For 11 crystals that contain gallium, the volume per atom and band gap were calculated with Quantum ESPRESSO at the PBEsol level and are given in the table. The column of mean atomic mass is derived from the formula of each crystal rather than calculated.

| crystal | structure | volume per atom (Å³) | mean atomic mass (u) | band gap (eV) |
|---|---|---|---|---|
| AlGa4As3P2 | R3m | 21.7 | 59.3 | 0.9 |
| Ga3Fe | P4_2/mnm | 15.4 | 66.3 | 0.4 |
| Y4Sc3GaN8 | P2/m | 12.5 | 42.0 | 0.2 |
| AlGa2AsN4 | P-4m2 | 12.1 | 37.2 | 0.0 |
| MnGaPd2 | Heusler | 14.2 | 84.4 | 0.0 |
| Ga2InSbP2 | Imm2 | 24.2 | 73.0 | 0.0 |
| Al3Ga2Sb2As3 | R3m | 25.3 | 68.9 | 0.0 |
| LaGa | Cmcm | 26.5 | 104.3 | 0.0 |
| Nb3Ga | Pm-3n | 16.8 | 87.1 | 0.0 |
| Ga6InSb7 | Imm2 | 29.3 | 99.0 | 0.0 |
| GaInCuO4 | R3m | 11.5 | 44.6 | 0.0 |

- The volume per atom is largest for Ga6InSb7 (29.3 Å³) and smallest for GaInCuO4 (11.5 Å³).
- A larger volume per atom usually goes together with a higher mean atomic mass in this table.
- The trend is broken by AlGa4As3P2 and MnGaPd2. With 21.7 Å³, AlGa4As3P2 has a larger volume per atom than MnGaPd2 with 14.2 Å³, but the mean atomic mass of AlGa4As3P2 (59.3 u) is lower than that of MnGaPd2 (84.4 u).
- For the 3 crystals that contain antimony, the mean volume per atom is 26.3 Å³. The rest have a mean of 16.3 Å³.